Calculated ionisation energy and mean nearest-neighbour distance for films with (100) faces

The table lists ionisation energy and mean nearest-neighbour distance for 10 films with (100) faces, calculated with PBE in VASP 6.6.1.

\begin{tabular}{lrrrr}
\hline
crystal & crystal structure & film & ionisation energy (eV) & mean nearest-neighbour distance (Å) \\
\hline
SiO2(100) & rutile & 14.8 Å & 8.519 & 1.76 \\
HfSiO4(100) & I-4m2 & 3.7 Å & 7.355 & 1.77 \\
LiAgF2(100) & Pmn2\_1 & 9.4 Å & 5.987 & 1.96 \\
HfO2(100) & C2/m & 12.6 Å & 5.648 & 1.99 \\
MgZn4Te4Se(100) & Imm2 & 8.7 Å & 5.356 & 2.60 \\
Sr2MgWO6(100) & I4/m & 8.4 Å & 5.304 & 2.00 \\
LaLuO3(100) & P2\_1/m & 11.9 Å & 5.248 & 2.24 \\
AlGa2P2N(100) & Imm2 & 5.5 Å & 5.058 & 2.13 \\
GaBP2(100) & P-4m2 & 15.8 Å & 4.715 & 2.12 \\
Mg3Zn2O5(100) & C2/m & 17.5 Å & 4.243 & 2.06 \\
\hline
\end{tabular}

The mean nearest-neighbour distance and the ionisation energy tend to move in opposite directions: a larger mean nearest-neighbour distance usually comes with a lower ionisation energy. MgZn4Te4Se(100) and Mg3Zn2O5(100) go against this. The mean nearest-neighbour distance is 2.60 Å for MgZn4Te4Se(100) and 2.06 Å for Mg3Zn2O5(100), while the ionisation energy is 5.356 eV for MgZn4Te4Se(100) and 4.243 eV for Mg3Zn2O5(100), so MgZn4Te4Se(100) has the higher ionisation energy despite its larger mean nearest-neighbour distance. No crystal here exceeds the mean nearest-neighbour distance of MgZn4Te4Se(100), which is 2.60 Å, and none falls below that of SiO2(100), which is 1.76 Å.